For 9 gold-doped crystals, the change in volume per atom and maximum gap near the Fermi level were calculated with PBEsol using the unnamed plane-wave code. The values are given below.

| crystal | crystal structure | defect | change in volume (%) | max. gap near the Fermi level (eV) |
|---|---|---|---|---|
| BaZr2SnO6 | Pmm2 | Au-doped, cell of 40 atoms | 0.848 | 2.1 |
| LiTaO3 | R3c | Au-doped, cell of 70 atoms | -0.316 | 1.9 |
| Si3N4 | P31c | Au-doped, cell of 28 atoms | 2.875 | 1.6 |
| Nb2O5 | C2/c | Au-doped, cell of 42 atoms | -0.728 | 1.4 |
| Ta2O5 | C2/c | Au-doped, cell of 42 atoms | -0.620 | 1.3 |
| AlAgO2 | P6_3/mmc | Au-doped, cell of 32 atoms | 0.142 | 1.2 |
| Mg3Zn3SeS5 | P3m1 | Au-doped, cell of 36 atoms | 0.554 | 1.2 |
| ZnCdSi2P4 | I-4 | Au-doped, cell of 40 atoms | -0.772 | 1.1 |
| MnNiHO3 | Cmc2_1 | Au-doped, cell of 24 atoms | 3.183 | 0.5 |

The values of maximum gap near the Fermi level show no clear dependence on change in volume per atom here.